**Calculated effective electron mass and minimum direct gap of crystals that contain oxygen**

For 9 crystals that contain oxygen, the table gives the effective electron mass and minimum direct gap. These are calculated values, obtained with PBEsol in SIESTA. The crystal structures were relaxed beforehand with PBE, a different method from the one used for the values here. Unlike the other columns, the mean atomic mass comes from the formula alone and needs no calculation.

| crystal | mean atomic mass (u) | electron mass (mₑ) | minimum direct gap (eV) |
|---|---|---|---|
| Mg2ZnHgO4 (Amm2) | 47 | 0.201 | 0.7 |
| NaLiTa2O6 (Cmmm) | 49 | 0.420 | 2.6 |
| SrCaZr2O6 (P4/mmm) | 41 | 0.490 | 3.5 |
| BaTiO3 (cubic perovskite) | 47 | 0.573 | 1.8 |
| TaNbH2O6 (R3) | 37 | 0.691 | 2.9 |
| TaNbO5 (P2/m) | 51 | 1.322 | 2.5 |
| ZrHfTi2O8 (Pm) | 41 | 1.342 | 3.4 |
| Sc2Si2O7 (C2/m) | 23 | 1.957 | 4.4 |
| LaScSi2O7 (C2) | 32 | 2.148 | 4.7 |

Looking down the table, you will see that a smaller minimum direct gap mostly comes with a higher mean atomic mass, although not in every case. A case that breaks the pattern is TaNbO5. Its mean atomic mass of 51 u is higher than the 47 u of Mg2ZnHgO4, and yet its minimum direct gap, at 2.5 eV, is larger than the 0.7 eV of Mg2ZnHgO4. At 4.7 eV, LaScSi2O7 tops the table in minimum direct gap, while Mg2ZnHgO4 sits at the bottom with 0.7 eV.